UPET calculations with PET-OMat-S provided the transverse speed of sound, longitudinal speed of sound and density of the 8 crystals of space group P3m1 that contain germanium in the table.

| crystal | transverse speed of sound (km/s) | longitudinal speed of sound (km/s) | density (g/cm³) |
|---|---|---|---|
| Li18Si5Ge3 | 3.71 | 6.06 | 2.0 |
| Si3GeC2 | 3.74 | 7.33 | 3.8 |
| YAl2SiGe | 3.21 | 5.64 | 3.9 |
| Si5Ge5C2 | 3.51 | 6.01 | 4.0 |
| Si4Ge5Sn2C | 2.56 | 4.80 | 4.5 |
| Ge4SnC | 2.25 | 4.22 | 5.3 |
| Mn2CoCuGeSn | 1.85 | 3.99 | 8.3 |
| GePb3C2 | 1.49 | 3.04 | 8.5 |

GePb3C2 has the highest density in the table, 8.5 g/cm³. The lowest value, 2.0 g/cm³, belongs to Li18Si5Ge3. The table shows a tendency for the longitudinal speed of sound and the density to vary in opposite directions. Contrary to this tendency, the density of Si3GeC2 (3.8 g/cm³) is higher than that of Li18Si5Ge3 (2.0 g/cm³), even though the longitudinal speed of sound of Si3GeC2 (7.33 km/s) is higher than that of Li18Si5Ge3 (6.06 km/s). For the 5 crystals that contain silicon, the density averages 3.6 g/cm³. The remaining crystals average 7.4 g/cm³.